# Computed effective electron mass, minimum direct gap and formation energy for crystals that contain caesium

For 12 crystals that contain caesium, the effective electron mass, minimum direct gap and formation energy given here were obtained from r2SCAN calculations carried out with GPAW.

| crystal | structure | electron mass (mₑ) | minimum direct gap (eV) | formation energy (eV/atom) |
|---|---|---|---|---|
| CsClO3 | R3m | 1.42 | 5.71 | −0.790 |
| CsSnF3 | R3c | 0.73 | 4.16 | −2.668 |
| Cs3AgS | P6_3/mmc | 0.58 | 1.96 | −0.594 |
| CsCdF3 | cubic perovskite | 0.42 | 5.36 | −2.718 |
| Cs2AlGaS4 | C2 | 0.40 | 3.76 | −1.423 |
| Cs2AgBiCl6 | Fm-3m | 0.38 | 3.15 | −1.589 |
| Cs3I2Br | I4/mmm | 0.38 | 4.44 | −1.968 |
| CsCuCl2 | P4/nmm | 0.34 | 2.14 | −1.403 |
| Cs2CdPbBr6 | P4/mmm | 0.32 | 2.39 | −1.589 |
| CsYHgSe3 | Cmcm | 0.27 | 1.91 | −1.474 |
| CsCdCl3 | cubic perovskite | 0.27 | 3.01 | −1.792 |
| Cs2SnPbBr6 | Fm-3m | 0.18 | 1.27 | −1.537 |

The effective electron mass and the minimum direct gap tend to rise together: where the effective electron mass is larger, the minimum direct gap is mostly larger too. Cs3AgS and Cs2AgBiCl6 go against this: Cs3AgS has the larger effective electron mass of the two (0.58 mₑ against 0.38 mₑ), yet its minimum direct gap is smaller (1.96 eV against 3.15 eV). Another case of this kind is found in CsSnF3 and CsCdF3. At 0.73 mₑ, the effective electron mass of CsSnF3 is larger than the 0.42 mₑ of CsCdF3, but the minimum direct gap of CsSnF3, 4.16 eV, is smaller than the 5.36 eV of CsCdF3.